The table below contains 6 films that contain molybdenum, together with their maximum atomic spin moment and density of states near the Fermi level as calculated in the unnamed code with PBEsol.

```
crystal	crystal structure	film	max. spin moment of an atom (μB)	DOS within 0.2 eV of the Fermi level (states/eV per atom)
Ti3Ni2Mo5(010)	–	12 Å, Ni at the surface	0.000	1.32
CoRu3Mo3(11-20)	R3m	5.4 Å	0.959	1.24
Co2NiMo2(110)	I4/mmm	7.4 Å	1.220	1.37
FeMoSi2(001)	P2_1	9.4 Å	1.380	0.93
Cr2Mo5B14(11-20)	–	11 Å, Cr at the surface	1.783	0.46
CrFe2MoSi4(001)	–	9 Å, Cr at the surface	2.554	0.76
```

In most cases, the crystals with a higher density of states near the Fermi level are those with a smaller maximum atomic spin moment. An exception is found in Co2NiMo2(110) and Ti3Ni2Mo5(010): although the density of states near the Fermi level of Co2NiMo2(110) is higher (1.37 states/eV per atom against 1.32 states/eV per atom), its maximum atomic spin moment is larger than that of Ti3Ni2Mo5(010) (1.220 μB against 0.000 μB). Among these crystals, the density of states near the Fermi level of Co2NiMo2(110) is the highest, at 1.37 states/eV per atom. That of Cr2Mo5B14(11-20) is the lowest, at 0.46 states/eV per atom.